For 10 films with (010) faces we calculated the surface energy and mean nearest-neighbour distance with MACE-MPA-0, using MACE 0.3.16, and the results are collected in the table below.

```
crystal,crystal structure,film,surface energy (J/m²),mean nearest-neighbour distance (Å)
PtSi(010),Pnma,5.4 Å,1.4,2.412
MgHf2O5(010),Cmcm,10.3 Å,1.5,1.994
MnP4(010),P-1,16.3 Å,0.8,2.202
PtIr(010),Pmmn,9.6 Å,2.4,2.675
Ga2In2BiP3(010),Cm,6.1 Å,0.4,2.474
TaW(010),Imma,6.8 Å,2.9,2.745
MoSiGe(010),Cmmm,16.2 Å,1.7,2.614
PtGe(010),Pnma,3.7 Å,0.7,2.525
Ti2SiGe(010),C2/m,9.1 Å,1.7,2.611
ScVSi2Ge2(010),Amm2,5.4 Å,1.3,2.539
```

- On the whole, crystals with a higher surface energy also tend to have a larger mean nearest-neighbour distance, although the trend is not without exceptions.
- MgHf2O5(010) and PtGe(010) run against this tendency. Although the surface energy of MgHf2O5(010) is higher, 1.5 J/m² as against 0.7 J/m², its mean nearest-neighbour distance (1.994 Å) is smaller than that of PtGe(010) (2.525 Å).
- The same holds for MnP4(010) relative to Ga2In2BiP3(010), where the surface energy is higher for MnP4(010) (0.8 J/m² versus 0.4 J/m²) while the mean nearest-neighbour distance is smaller for MnP4(010), at 2.202 Å against 2.474 Å.
- Across the table, the surface energy ranges from 0.4 J/m² for Ga2In2BiP3(010) to 2.9 J/m² for TaW(010).